I ran r2SCAN calculations in the unnamed plane-wave code for 14 tellurium vacancies, and the table collects their defect formation energy and outward shift of the neighbours.

| crystal | crystal structure | defect | defect formation energy (eV) | mean outward shift of neighbours (Å) |
|---|---|---|---|---|
| AlAgTe2 | R-3m | Te vacancy, cell of 51 atoms | 1.000 | 0.184 |
| MoTe2 | – | Te vacancy (site 2 of 2), sheet, cell of 35 atoms | 1.859 | 0.110 |
| ZnCdTe2 | R3m | Te vacancy (next to 1 Cd and 3 Zn), cell of 27 atoms | 2.952 | −0.002 |
| Bi5SbTe9 | – | Te vacancy (site 7 of 9), sheet, cell of 29 atoms | 1.565 | −0.116 |
| Li2ZrTeO6 | R3 | Te vacancy, cell of 39 atoms | 13.894 | 0.258 |
| Mg2TeS | P3m1 | Te vacancy, cell of 35 atoms | 3.135 | −0.158 |
| MgZn6Te2Se5 | R3m | Te vacancy (next to 4 Zn), cell of 41 atoms | 3.061 | −0.394 |
| Zn3CdHg3Te7 | R3m | Te vacancy (site 2 of 7), cell of 41 atoms | 1.852 | −0.433 |
| MoTeSe | – | Te vacancy (site 2 of 2), sheet, cell of 35 atoms | 1.663 | 0.128 |
| ScInTe2 | R3m | Te vacancy (site 1 of 2), cell of 27 atoms | 3.054 | 0.167 |
| SnTe2 | Fd-3m | Te vacancy, cell of 23 atoms | −0.104 | 0.281 |
| Sb3Te2 | R-3m | Te vacancy, cell of 64 atoms | 0.333 | 0.060 |
| NbWTe4 | – | Te vacancy (next to 1 Nb and 2 W), sheet, cell of 35 atoms | 2.329 | −0.304 |
| Zn4Cd2Te3S3 | Cm | Te vacancy (site 1 of 3), cell of 35 atoms | 2.773 | −0.079 |

Outward shift of the neighbours does not follow defect formation energy in any obvious way in these data. The Te vacancy in MoTe2 and the Te vacancy in Zn3CdHg3Te7 have nearly the same defect formation energy (1.859 eV and 1.852 eV), but clearly different outward shifts of the neighbours (0.110 Å and −0.433 Å).